For 7 crystals of space group P4/mmm that contain copper, the density of states near the Fermi level and net spin moment per atom were calculated with r2SCAN in VASP, and the results are collected in the table. The crystal structures had been relaxed with PBE before these calculations. The mean atomic mass in the table is not a result of the calculations but follows directly from the chemical formula.

<table>
<tr><th>crystal</th><th>DOS within 0.2 eV of the Fermi level (states/eV per atom)</th><th>net moment per atom (μB)</th><th>mean atomic mass (u)</th></tr>
<tr><td>MnAl2Cu</td><td>0.38</td><td>0.69</td><td>43</td></tr>
<tr><td>Al2CoCu</td><td>0.28</td><td>0.16</td><td>44</td></tr>
<tr><td>Mn6Cu2CO</td><td>0.31</td><td>2.06</td><td>48</td></tr>
<tr><td>Co7Cu</td><td>0.69</td><td>1.59</td><td>60</td></tr>
<tr><td>MnCu3</td><td>0.33</td><td>0.99</td><td>61</td></tr>
<tr><td>FeCu3</td><td>0.54</td><td>0.72</td><td>62</td></tr>
<tr><td>CoCu3</td><td>0.38</td><td>0.46</td><td>62</td></tr>
</table>

The density of states near the Fermi level does not follow the net spin moment per atom in any clear way for these crystals.